The table below gives the work function, surface energy and density of states near the Fermi level of 8 films with (110) faces. All values come from PBE calculations carried out in GPAW 26.7.0 with local orbitals.

| crystal | crystal structure | film | work function (eV) | surface energy (J/m²) | DOS within 0.2 eV of the Fermi level (states/eV per atom) |
|---|---|---|---|---|---|
| YCu(110) | CsCl type | 14.8 Å | 3.246 | 1.1 | 0.78 |
| MgAu(110) | CsCl type | 18.7 Å | 4.144 | 1.0 | 0.30 |
| Fe(110) | bcc | 10.0 Å | 4.220 | 3.0 | 1.14 |
| CoSi2(110) | fluorite | 3.8 Å | 4.501 | 1.7 | 0.66 |
| AlCo(110) | CsCl type | 4.0 Å | 4.524 | 2.5 | 1.35 |
| Ta2RuRe(110) | Heusler | 9.0 Å | 4.675 | 2.6 | 0.70 |
| CuSe2(110) | Pa-3 | 6.6 Å | 4.758 | 0.5 | 0.60 |
| RuSi(110) | CsCl type | 12.5 Å | 4.930 | 1.6 | 0.31 |

On the whole, the surface energy grows with the density of states near the Fermi level, although the trend admits exceptions. One exception concerns YCu(110) and CoSi2(110): YCu(110) has the higher density of states near the Fermi level, 0.78 states/eV per atom compared with 0.66 states/eV per atom, but its surface energy, 1.1 J/m², is lower than the 1.7 J/m² of CoSi2(110). AlCo(110) shows the highest density of states near the Fermi level in the table (1.35 states/eV per atom), while MgAu(110) shows the lowest (0.30 states/eV per atom).